### Mean nearest-neighbour distance and band gap across a set of crystals of space group R-3m that contain tellurium

Using VASP 6.6.1 at the PBEsol level, we computed the mean nearest-neighbour distance and band gap of 9 crystals of space group R-3m that contain tellurium. The table collects these results. The mean atomic mass in the table is not a result of the calculations. It follows from the formula alone.

```
crystal	mean nearest-neighbour distance (Å)	mean atomic mass (u)	band gap (eV)
ZnSnTe2	2.93	109.82	0.000
Bi2TeSe	3.07	156.13	0.000
SnPb4Te5	3.20	158.55	0.475
LiBiTe2	3.02	117.78	1.030
Ga2TeSe	2.78	86.50	0.000
NaBiTe2	3.15	121.79	1.023
KBiTe2	3.23	125.82	1.075
Mg2Mn3AlTe8	2.74	90.09	0.000
Pb5Te4Se	3.17	162.54	0.538
```

Consider LiBiTe2 1.030 eV, NaBiTe2 1.023 eV, KBiTe2 1.075 eV. Only one element changes, down a group, and the band gap goes up at some steps and down at others. In most cases, the crystal with the larger band gap also has the larger mean nearest-neighbour distance.

LiBiTe2 and SnPb4Te5 go against this. The band gap is larger for LiBiTe2 (1.030 eV) than for SnPb4Te5 (0.475 eV), whereas the mean nearest-neighbour distance of LiBiTe2, 3.02 Å, is smaller than that of SnPb4Te5, 3.20 Å. Averaged over the 4 crystals that contain bismuth, the band gap is 0.782 eV. For the remaining crystals the average is 0.203 eV.

One should expect band gaps from PBEsol to be somewhat smaller than measured band gaps.